The table below lists the ionisation energy, surface energy and electron affinity of 17 films that contain selenium, calculated with PBE in GPAW 26.7.0.

\begin{tabular}{lrrrrr}
\hline
crystal & crystal structure & film & ionisation energy (eV) & surface energy (J/m²) & electron affinity (eV) \\
\hline
NaMo3Se3(0001) & P6\_3/m & 9.0 Å & 4.5 & 0.898 & 4.42 \\
Li3LaSeC(11-20) & P3m1 & 6.1 Å & 3.1 & 0.703 & 2.19 \\
Mg2SeS(11-20) & P3m1 & 6.2 Å & 6.1 & 0.483 & 3.13 \\
Cd3Se2S(100) & Imm2 & 6.5 Å & 5.7 & 0.388 & 4.15 \\
MgCdSeS(11-20) & P3m1 & 6.3 Å & 6.0 & 0.375 & 3.73 \\
MgZnSe2(11-20) & P3m1 & 10.4 Å & 5.9 & 0.345 & 3.74 \\
Zn2SeS(010) & Pmc2\_1 & 20.5 Å & 5.7 & 0.311 & 4.12 \\
Zn3Se2S(10-10) & P6\_3mc & 10.3 Å & 5.7 & 0.293 & 3.96 \\
GaCuSe2(110) & I-42d & 4.0 Å & 5.6 & 0.263 & 3.77 \\
Mg3Cd3Te2SeS3(10-10) & P31m & 19.5 Å & 5.9 & 0.236 & 4.37 \\
Bi2Se3(001) & Pnma & 17.1 Å & 5.3 & 0.211 & 4.30 \\
Cd3TeSeS(11-20) & P3m1 & 8.8 Å & 5.6 & 0.211 & 4.26 \\
Li3PSe2S2(100) & P-42\_1m & 15.4 Å & 5.9 & 0.203 & 4.06 \\
MgHg2Te2Se(100) & I-4m2 & 9.2 Å & 5.3 & 0.170 & 4.42 \\
PbSe(001) & rock salt & 12.4 Å & 4.5 & 0.151 & 3.52 \\
In2Sb2Te5Se(010) & Cm & 4.3 Å & 5.3 & 0.069 & 3.67 \\
GaInTeSe(100) & C2 & 12.7 Å & 5.1 & 0.067 & 4.29 \\
\hline
\end{tabular}

For NaMo3Se3(0001) the electron affinity is 4.42 eV and the surface energy 0.898 J/m². For Mg3Cd3Te2SeS3(10-10) these are 4.37 eV and 0.236 J/m²: nearly the same electron affinity, clearly different surface energy. There is no clear tendency between electron affinity and surface energy among these crystals.